The table lists the electron affinity, ionisation energy and band gap of 13 films with (11-20) faces, calculated with LDA in CP2K 2026.2. Structural relaxation was carried out beforehand with PBE.

| crystal | crystal structure | film | electron affinity (eV) | ionisation energy (eV) | band gap (eV) |
|---|---|---|---|---|---|
| AlInO3(11-20) | R3c | 7.8 Å | 5.351 | 6.912 | 1.561 |
| SiGe(11-20) | P3m1 | 6.0 Å, H-capped | 3.100 | 4.589 | 1.488 |
| K4ZnP2(11-20) | R-3m | 14.1 Å | 2.625 | 2.982 | 0.358 |
| GaAlP2(11-20) | P3m1 | 7.8 Å | 4.151 | 5.846 | 1.696 |
| Al5AsP4(11-20) | R3m | 5.9 Å | 5.285 | 5.595 | 0.310 |
| Ge(11-20) | R-3 | 12.5 Å, H-capped | 3.790 | 4.036 | 0.245 |
| AlGaIn2N4(11-20) | P3m1 | 5.1 Å | 4.992 | 5.519 | 0.527 |
| Zn2Hg2TeSe2S(11-20) | R3m | 6.4 Å | 4.536 | 5.653 | 1.117 |
| Y2O3(11-20) | P-3m1 | 9.2 Å | 1.866 | 4.570 | 2.705 |
| Al2AsP(11-20) | P3m1 | 7.9 Å | 3.966 | 5.775 | 1.809 |
| In3AsP2(11-20) | P3m1 | 4.3 Å | 3.799 | 5.472 | 1.673 |
| ZnCd2SeS2(11-20) | P3m1 | 4.1 Å | 3.978 | 6.143 | 2.165 |
| Al2GaIn2As5(11-20) | R3m | 6.3 Å | 4.786 | 5.233 | 0.447 |

Of the crystals in the table, AlInO3(11-20) has the largest electron affinity (5.351 eV) and Y2O3(11-20) the smallest electron affinity (1.866 eV). For most pairs of crystals in the table, the one with the larger electron affinity also has the higher ionisation energy. Although the electron affinity of Al5AsP4(11-20) (5.285 eV) is larger than that of ZnCd2SeS2(11-20) (3.978 eV), the ionisation energy of Al5AsP4(11-20) (5.595 eV) is lower than that of ZnCd2SeS2(11-20) (6.143 eV). Likewise, the electron affinity of Al2GaIn2As5(11-20) (4.786 eV) is larger than that of Al2AsP(11-20) (3.966 eV), while the ionisation energy of Al2GaIn2As5(11-20) (5.233 eV) is lower than that of Al2AsP(11-20) (5.775 eV).